Runs with PET-MAD-S 1.6 in UPET give the elastic constant C13 and transverse speed of sound of 9 crystals that contain phosphorus shown below. Not every crystal here is known to be makeable. Calculations of this kind cannot settle that, and some of the structures exist only on paper.

| crystal | C13 (GPa) | transverse speed of sound (km/s) |
|---|---|---|
| MgCuP (P4/nmm) | 66.77 | 3.29 |
| GaInP2 (P-4m2) | 54.57 | 2.97 |
| AlB5P5N (P31m) | 54.55 | 6.74 |
| Al2InAs2P (I-4m2) | 49.96 | 3.02 |
| TlSiP (R3m) | 34.74 | 2.33 |
| MgSiAsP (R3m) | 34.08 | 2.80 |
| Al2In4Sb5P (P3m1) | 26.74 | 2.14 |
| MgSn2P2 (R-3m) | 25.20 | 2.48 |
| CaPb2P2 (P-3m1) | 17.06 | 1.50 |

The elastic constant C13 is highest for MgCuP, at 66.77 GPa, and lowest for CaPb2P2, at 17.06 GPa. Across the table, elastic constants C13 and transverse speeds of sound mostly rise together. Compare MgCuP with AlB5P5N: the elastic constant C13 of MgCuP is higher at 66.77 GPa (against 54.55 GPa), but its transverse speed of sound of 3.29 km/s is lower than the 6.74 km/s of AlB5P5N.